Crystals of three elements and their maximum zone-centre phonon frequency without LO shift, minimum optical phonon frequency and mean nearest-neighbour distance

The table below lists the maximum zone-centre phonon frequency without LO shift, minimum optical phonon frequency and mean nearest-neighbour distance of 14 crystals of three elements, calculated with PET-OMat-S in UPET 0.3.1.

| crystal | structure | max. phonon at Γ, no LO shift (cm⁻¹) | min. optical phonon at Γ (cm⁻¹) | mean nearest-neighbour distance (Å) |
|---|---|---|---|---|
| Mg2CdSe3 | P-3m1 | 300.7 | 58 | 2.782 |
| ZrHgIr4 | F-43m | 254.4 | -72 | 2.778 |
| ZnGa4Au | Pmn2_1 | 185.9 | -26 | 2.689 |
| HfSiGe | F222 | 317.1 | 103 | 2.685 |
| HfNbGa4 | Pmmm | 249.1 | 38 | 2.647 |
| KVS2 | R3m | 292.9 | 107 | 2.632 |
| Cr3Mo3Pb2 | R32 | 215.7 | 66 | 2.606 |
| Fe2TeSe | R-3m | 251.1 | 42 | 2.460 |
| MgSiAs2 | Pna2_1 | 391.2 | 58 | 2.434 |
| Pt4BC | I4/mmm | 271.8 | -310 | 2.337 |
| ZrTa3C4 | Pmm2 | 629.4 | 52 | 2.269 |
| TiTa5C6 | P-3m1 | 668.3 | 70 | 2.225 |
| HfWO4 | P4/nmm | 658.8 | 87 | 2.190 |
| TaNb5N6 | R3 | 650.8 | -57 | 1.997 |

Across the table, mean nearest-neighbour distance and maximum zone-centre phonon frequency without LO shift tend to move in opposite directions: where the mean nearest-neighbour distance is larger, the maximum zone-centre phonon frequency without LO shift is mostly lower. One case against the tendency: Mg2CdSe3, with a larger mean nearest-neighbour distance than Cr3Mo3Pb2 (2.782 Å against 2.606 Å), has a maximum zone-centre phonon frequency without LO shift of 300.7 cm⁻¹, which is higher than the 215.7 cm⁻¹ of Cr3Mo3Pb2. In the data for HfSiGe and Fe2TeSe, too, the tendency does not hold. The mean nearest-neighbour distance is larger for HfSiGe (2.685 Å) than for Fe2TeSe (2.460 Å), yet the maximum zone-centre phonon frequency without LO shift of HfSiGe is higher, with 317.1 cm⁻¹ against 251.1 cm⁻¹. Among these crystals, the highest maximum zone-centre phonon frequency without LO shift belongs to TiTa5C6, at 668.3 cm⁻¹, and the lowest to ZnGa4Au, at 185.9 cm⁻¹. Where a frequency below is negative, it denotes an imaginary mode, which indicates that the structure is unstable as given.